## Results for crystals of two elements: calculated minimum direct gap, density and volume per atom

The 17 crystals of two elements considered here were each calculated with r2SCAN+D3(BJ), using the unnamed code, and their minimum direct gap, density and volume per atom are collected in the table.

```
crystal           minimum direct gap (eV)  density (g/cm³)  volume per atom (Å³)
InSe (P6_3mc)                         0.8             5.43                29.615
GaSe (P6_3mc)                         1.5             5.03                24.559
MoS2 (P6_3/mmc)                       1.7             4.95                17.894
ZrS2 (CdI2 type)                      1.8             3.78                22.733
WS2 (P6_3/mmc)                        1.9             7.64                17.969
La2Se3 (P-3m1)                        2.2             5.73                29.846
SnS2 (CdI2 type)                      2.2             4.40                23.014
Se2C (R-3c)                           2.5             3.19                29.447
La2S3 (P-3m1)                         2.7             4.70                26.443
H4C5 (P2_1/c)                         3.3             1.29                 9.162
La2O3 (P-3m1)                         4.3             6.66                16.258
ZrO2 (P4_2/nmc)                       4.7             6.09                11.191
HC (Pbca)                             4.8             1.17                 9.261
AlN (wurtzite)                        5.0             3.30                10.305
Al2O3 (Cmc2_1)                        5.0             2.61                12.998
Al2O3 (R-3c)                          7.2             4.02                 8.424
CF4 (C2/c)                           10.5             2.31                12.642
```

An inverse relation between volume per atom and minimum direct gap is apparent. Crystals whose volume per atom is larger generally have a smaller minimum direct gap, though not in every case. Se2C and MoS2 go against this tendency. Se2C has the larger volume per atom of the two (29.447 Å³ against 17.894 Å³). Yet its minimum direct gap is larger: 2.5 eV against 1.7 eV. The tendency is also not borne out by Al2O3 (Cmc2_1) and H4C5. In this case the crystal with the larger volume per atom, Al2O3 (Cmc2_1) at 12.998 Å³ versus 9.162 Å³, has the larger minimum direct gap, 5.0 eV against 3.3 eV. The 4 crystals that contain selenium have a mean volume per atom of 28.367 Å³, compared with 15.253 Å³ for the remaining ones. The largest volume per atom in the table belongs to La2Se3, with 29.846 Å³. At the other end of the range lies Al2O3 (R-3c), with 8.424 Å³.